# Calculated density and volume per atom for crystals of space group P4/mmm

I ran 15 crystals of space group P4/mmm through the unnamed plane-wave code at the PBE level. The table gives their density and volume per atom. The mean atomic mass is not a result of the runs. It comes from the formula.

```
crystal  density (g/cm³)  mean atomic mass (u)  volume per atom (Å³)
Ru2Si2N             6.50                 54.46                 13.92
RuTe3               7.51                120.97                 26.73
Tl2F                5.39                142.59                 43.92
Zr6RuGe             7.30                 90.13                 20.51
Cs2BN2              3.13                 60.93                 32.29
MnInCu              5.67                 77.77                 22.79
LaNb2N3             5.88                 61.12                 17.25
TiO                 3.17                 31.93                 16.73
La2AsN              6.15                 91.69                 24.74
SnPb5S6             6.96                112.26                 26.80
Zn5O                5.39                 57.15                 17.59
CsTlH4              5.72                 56.89                 16.51
Pt                 17.10                195.08                 18.94
Rb2Ag               2.43                 92.94                 63.55
CuGe                7.50                 68.09                 15.07
```

Rb2Ag has the largest volume per atom, at 63.55 Å³. Ru2Si2N has the smallest, at 13.92 Å³. Crystals with a larger volume per atom mostly have a higher mean atomic mass as well. It's a tendency, not a rule. The trend breaks for Cs2BN2 and Pt. Their volumes per atom are 32.29 Å³ and 18.94 Å³, their mean atomic masses 60.93 u and 195.08 u. So Cs2BN2 has the larger volume per atom but a lower mean atomic mass.